## Maximum atomic spin moment and gap between filled and empty levels of point defects in crystals that contain oxygen

This table brings together 8 point defects in crystals that contain oxygen and their maximum atomic spin moment and gap between filled and empty levels. The numbers come from rSCAN calculations run in GPAW. Before these calculations, all structures were relaxed with PBE.

| crystal | crystal structure | defect | max. spin moment of an atom (μB) | gap between filled and empty levels (eV) |
|---|---|---|---|---|
| KSrVO4 | Pnma | Y-doped, cell of 28 atoms | 0.60 | 0.00 |
| TaInO4 | P2/c | Ta vacancy, cell of 23 atoms | 0.59 | 0.02 |
| GaAgO2 | P6_3/mmc | 25% N | 0.31 | 0.00 |
| Ta2O5 | Cmmm | 20% N | 0.30 | 0.77 |
| SrTi2PbO6 | Pmm2 | 16.7% N | 0.29 | 0.79 |
| Hf2GeO6 | C222 | 16.7% N | 0.29 | 0.94 |
| MgZnO2 | P3m1 | 16.7% N, +0.8% biaxial strain in the (0001) plane | 0.24 | 0.00 |
| SiO2 | I-42d | Ga-doped, +1% biaxial strain in the (001) plane, cell of 24 atoms | 0.11 | 0.00 |

We looked for a connection between the gap between filled and empty levels and the maximum atomic spin moment in these data, but there is no clear one.